**Crystals that contain tantalum: volume per atom, density and maximum zone-centre phonon frequency without LO shift**

This table contains 12 crystals that contain tantalum and their volume per atom, density and maximum zone-centre phonon frequency without LO shift, each calculated with SevenNet-0 in SevenNet 0.13.0.

```
crystal,structure,volume per atom (Å³),density (g/cm³),"max. phonon at Γ, no LO shift (cm⁻¹)"
HfTa2W4N7,C2/m,10.655,15.29,572.97
TiTa7,P2/m,18.157,15.03,151.16
TaCo6W,P4/mmm,11.907,12.52,229.70
TaMoC2,P-3m1,11.232,11.12,630.38
ScTaPb2O6,P4/mmm,13.810,8.85,734.89
ScTaNb2Mn2,Imm2,16.670,8.66,249.15
TaNb3V2C6,C2/m,10.646,8.24,629.67
BaSrTa2O6,Fm-3m,13.819,8.20,750.92
Ta6O13,C2/m,13.807,8.19,776.24
ScTaO4,P-4m2,10.677,7.51,668.39
NaLiTa2O6,P4/mmm,12.545,6.46,930.36
Ca2TaBiO6,Pmm2,16.795,5.60,793.16
```

The density ranges from 5.60 g/cm³ for Ca2TaBiO6 to 15.29 g/cm³ for HfTa2W4N7. In most cases, a higher maximum zone-centre phonon frequency without LO shift goes with a lower density. HfTa2W4N7 and TaCo6W run against this tendency: HfTa2W4N7 has the higher maximum zone-centre phonon frequency without LO shift (572.97 cm⁻¹ against 229.70 cm⁻¹), yet its density is higher (15.29 g/cm³ against 12.52 g/cm³). One more deviation occurs between TaMoC2 and ScTaNb2Mn2. Despite the higher maximum zone-centre phonon frequency without LO shift of TaMoC2 (630.38 cm⁻¹, compared with 249.15 cm⁻¹ for ScTaNb2Mn2), its density is higher: 11.12 g/cm³ against 8.66 g/cm³. Averaged over the 6 crystals that contain oxygen, the density is 7.47 g/cm³, against 11.81 g/cm³ for the rest.